### Elastic constant C44, c-axis lattice thermal conductivity at 300 K and shear modulus in a set of crystals that contain copper

Below are the elastic constant C44, c-axis lattice thermal conductivity at 300 K and shear modulus of 7 crystals that contain copper. All values were calculated with PET-OMat-S in UPET 0.3.1.

| crystal | structure | C44 (GPa) | c-axis lattice thermal conductivity at 300 K (W/(m K)) | shear modulus (GPa) |
|---|---|---|---|---|
| GaCuHg2Se4 | I-4 | 27.6 | 1.12 | 19.4 |
| GaCuHg2S4 | I-4 | 34.3 | 1.19 | 24.1 |
| GaCuHg2Te4 | I-4 | 23.9 | 1.26 | 17.6 |
| ZnCu2GeSe4 | I-4 | 38.0 | 5.20 | 27.9 |
| InCuSe2 | I-42d | 29.3 | 5.41 | 20.4 |
| CuInS2 | I-42d | 36.3 | 7.28 | 24.7 |
| InCuO2 | R-3m | 25.1 | 27.21 | 41.3 |

The c-axis lattice thermal conductivity at 300 K and the shear modulus tend to rise together: a higher c-axis lattice thermal conductivity at 300 K usually goes with a higher shear modulus. The tendency does not hold for GaCuHg2Te4 and GaCuHg2Se4. Although the c-axis lattice thermal conductivity at 300 K of GaCuHg2Te4 is higher (1.26 W/(m K) against 1.12 W/(m K)), its shear modulus is lower (17.6 GPa against 19.4 GPa).

The series GaCuHg2S4 1.19 W/(m K), GaCuHg2Se4 1.12 W/(m K), GaCuHg2Te4 1.26 W/(m K) differs in only one element, taken further down the same group each time, but the c-axis lattice thermal conductivity at 300 K does not follow a single direction. For the 3 crystals that contain indium, the mean c-axis lattice thermal conductivity at 300 K comes to 13.30 W/(m K). The remaining crystals have a mean of 2.19 W/(m K).